The table lists the product of resistivity and mean free path and c-axis Drude plasma energy of 15 crystals of space group P4/nmm, calculated with PBEsol in the unnamed plane-wave code.

```
crystal	resistivity × mean free path (×10⁻¹⁶ Ω m²)	c-axis Drude plasma energy (eV)
NaMgGe	18.789	1.901
ZrTaSi	16.588	2.779
HfTaSi	16.571	2.817
TiTaSi	14.452	2.803
TiCd	14.324	3.888
TaWGe	11.981	2.864
TaMoN	11.414	2.766
AlCu	10.572	5.919
NbAlC	10.101	4.484
MgAu	9.520	7.082
AgPd	9.286	5.658
AlAg	7.796	7.029
TaW	7.146	7.348
InCu	6.915	9.809
NbSiC	6.204	10.185
```

In most cases, a crystal whose product of resistivity and mean free path is larger has a lower c-axis Drude plasma energy. An exception: HfTaSi, with a larger product of resistivity and mean free path than TaMoN (16.571 ×10⁻¹⁶ Ω m² against 11.414 ×10⁻¹⁶ Ω m²), has a c-axis Drude plasma energy of 2.817 eV, which is higher than the 2.766 eV of TaMoN. Highest value of product of resistivity and mean free path: NaMgGe, 18.789 ×10⁻¹⁶ Ω m². Lowest value: NbSiC, 6.204 ×10⁻¹⁶ Ω m².